Calculated volume per atom and density for 15 crystals that contain aluminium (PET-OMat-S, UPET 0.3.1). The mean atomic mass is not a calculated result but follows from the formula.

```
crystal              volume per atom (Å³)  mean atomic mass (u)  density (g/cm³)
Hf3Al2Pb3C2 (P-4m2)                 22.74                123.51            9.018
Ti3AlCoNiRh2 (Amm2)                 13.98                 61.75            7.335
Al5Cu4Ag3 (Cmm2)                    15.47                 59.39            6.377
LiAl4Au (Cccm)                      16.52                 51.97            5.224
Sc2Al2InN5 (Imm2)                   10.65                 32.87            5.127
ScAl2GaN4 (P2/m)                     9.57                 28.08            4.874
Al3Ag (Cmmm)                        16.77                 47.20            4.673
YAl8Cu4 (I4/mmm)                    15.29                 43.00            4.669
Al3AgAs2Te2 (P-4m2)                 27.28                 74.23            4.519
Ti3Al (Pmmn)                        16.78                 42.65            4.220
AlIn3P4 (I-42m)                     24.84                 61.92            4.140
Al2B2SbN3 (Cm)                      14.01                 29.92            3.547
AlB3N4 (P-4m2)                       7.00                 14.43            3.423
Al2GaInP4 (Cm)                      22.15                 45.30            3.397
AlSbO4 (P6_3mc)                     24.02                 35.46            2.451
```

Range of volume per atom: from 7.00 Å³ for AlB3N4 up to 27.28 Å³ for Al3AgAs2Te2. There is a general tendency here for a higher mean atomic mass to go with a larger volume per atom. The trend fails for Ti3AlCoNiRh2 and AlSbO4. Although the mean atomic mass of Ti3AlCoNiRh2 is higher (61.75 u, against 35.46 u), its volume per atom is smaller, at 13.98 Å³ against 24.02 Å³.